Net spin moment per atom, degree of spin polarisation near the Fermi level and mean nearest-neighbour distance of selected crystals that contain indium

Using VASP at the PBEsol level, the net spin moment per atom, degree of spin polarisation near the Fermi level and mean nearest-neighbour distance were obtained for 9 crystals that contain indium. They are listed below.

```
crystal	net moment per atom (μB)	degree of spin polarisation (%)	mean nearest-neighbour distance (Å)
AlInCo6N2 (P4/mmm)	0.43	19	2.016
SrMnInO4 (I4mm)	0.47	30	2.021
In2Co3Ni3C2 (P-4m2)	0.03	1	2.056
Ti3Mn3InP (Amm2)	0.12	17	2.494
InCo3Au3Sn (Pmm2)	0.59	53	2.525
In2Co2NiAu (P3m1)	0.27	42	2.615
In2CoCu (P-6m2)	0.21	26	2.666
In2CoAu (P3m1)	0.31	62	2.680
SmInRh2Bi (I4mm)	1.19	78	2.765
```

On the whole, the degree of spin polarisation near the Fermi level is higher where the net spin moment per atom is larger. Compare AlInCo6N2 with In2Co2NiAu: the net spin moment per atom is 0.43 μB and 0.27 μB respectively, so AlInCo6N2 has the larger net spin moment per atom, yet its degree of spin polarisation near the Fermi level is lower (19 % against 42 %).

SmInRh2Bi has the highest degree of spin polarisation near the Fermi level in the table (78 %) and In2Co3Ni3C2 the lowest (1 %). The mean degree of spin polarisation near the Fermi level is 52 % over the 3 crystals that contain gold and 28 % over the remainder.